Calculated density of states near the Fermi level, distance to the site's neighbours and change in volume per atom: point defects in crystals that contain hafnium

Here 10 point defects in crystals that contain hafnium are listed with density of states near the Fermi level, distance to the site's neighbours and change in volume per atom. These values were calculated in VASP with PBE.

| crystal | crystal structure | defect | DOS within 0.4 eV of the Fermi level (states/eV per atom) | mean distance to neighbours (Å) | change in volume (%) |
|---|---|---|---|---|---|
| HfAl | P4/mmm | 6.25% Nb | 0.70 | 2.9468 | −0.622 |
| Hf3NbN4 | Pm-3m | 16.7% Zr | 0.39 | 2.2859 | 0.506 |
| Hf5TiN6 | P-3m1 | 4.17% C | 0.32 | 2.1930 | 0.307 |
| ZrHfCN | P3m1 | 11.1% W | 0.31 | 2.2324 | −1.287 |
| HfTaC2 | R-3m | 25% W | 0.29 | 2.2308 | −1.030 |
| Hf4CN3 | Pm-3m | Zr-doped, cell of 32 atoms | 0.28 | 2.3083 | 0.264 |
| Hf3CN2 | P-3m1 | 8.33% Zr, +0.8% biaxial strain in the (0001) plane | 0.28 | 2.3068 | 0.142 |
| Hf2PN | R-3m | 14.3% C | 0.25 | 2.2987 | 0.447 |
| HfWN2 | P-6m2 | 5.56% O | 0.25 | 2.2798 | 0.167 |
| ZrHf7C8 | C2/m | 12.5% N | 0.15 | 2.3274 | −0.813 |

At 0.70 states/eV per atom, HfAl with 6.25% Nb has the highest density of states near the Fermi level in the table. At the other end stands ZrHf7C8 with 12.5% N, with 0.15 states/eV per atom. In this table the distance to the site's neighbours and the density of states near the Fermi level show no clear relation.